The table below collects the band gap, mean nearest-neighbour distance and density for 7 crystals that contain sodium, computed with LDA in VASP. Keep in mind that the mean atomic mass is not an output of the calculations, because the formula fixes it. Because LDA usually gives volumes slightly smaller than measured, the densities it gives are slightly too high.

```
crystal             mean atomic mass (u)  band gap (eV)  mean nearest-neighbour distance (Å)  density (g/cm³)
NaZnAs (P4/nmm)                     54.4           0.49                                 2.68            4.723
Na4HgRh2Si (R3m)                    65.8           0.00                                 2.64            6.522
NaLi2Sb (Heusler)                   39.7           0.63                                 2.88            3.563
Na4Br2O (I4/mmm)                    38.3           2.09                                 2.39            3.173
NaLaZr2O6 (P4/mmm)                  44.0           3.10                                 2.19            5.430
NaZn2In2 (I4/mmm)                   76.7           0.00                                 2.79            6.115
Na3Bi (P6_3/mmc)                    69.5           0.00                                 3.11            4.006
```

Broadly, crystals with a higher mean atomic mass have a smaller band gap, though not every pair follows this. Not every pair fits. With 44.0 u, NaLaZr2O6 has a higher mean atomic mass than NaLi2Sb (39.7 u), and still its band gap of 3.10 eV is larger than that of NaLi2Sb, 0.63 eV.